The 6 crystals of space group P-4m2 that contain tellurium in the table come with their maximum zone-centre phonon frequency without LO shift, lattice parameter a and formation energy. These are PET-OMat-S+D3(BJ) results from UPET 0.3.1. The column for mean atomic mass comes from the formula alone.

```json
[
  {"crystal": "Zn4TeS3", "max. phonon at Γ, no LO shift (cm⁻¹)": 314.23, "a (Å)": 3.942, "mean atomic mass (u)": 61, "formation energy (eV/atom)": -0.711},
  {"crystal": "Cd4TeS3", "max. phonon at Γ, no LO shift (cm⁻¹)": 273.01, "a (Å)": 4.275, "mean atomic mass (u)": 84, "formation energy (eV/atom)": -0.580},
  {"crystal": "HgZnTe2", "max. phonon at Γ, no LO shift (cm⁻¹)": 173.59, "a (Å)": 4.451, "mean atomic mass (u)": 130, "formation energy (eV/atom)": -0.225},
  {"crystal": "Hg4TeS3", "max. phonon at Γ, no LO shift (cm⁻¹)": 248.57, "a (Å)": 4.311, "mean atomic mass (u)": 128, "formation energy (eV/atom)": -0.151},
  {"crystal": "Hg2TeSe", "max. phonon at Γ, no LO shift (cm⁻¹)": 147.71, "a (Å)": 4.509, "mean atomic mass (u)": 152, "formation energy (eV/atom)": -0.113},
  {"crystal": "HgPbTe2", "max. phonon at Γ, no LO shift (cm⁻¹)": 120.76, "a (Å)": 4.771, "mean atomic mass (u)": 166, "formation energy (eV/atom)": -0.064}
]
```

Sorted by mean atomic mass, the crystals come out in exactly the same order as sorted by lattice parameter a. The lattice parameter a ranges from 3.942 Å for Zn4TeS3 to 4.771 Å for HgPbTe2. The lattice parameter a increases steadily along Zn4TeS3 3.942 Å, Cd4TeS3 4.275 Å, Hg4TeS3 4.311 Å.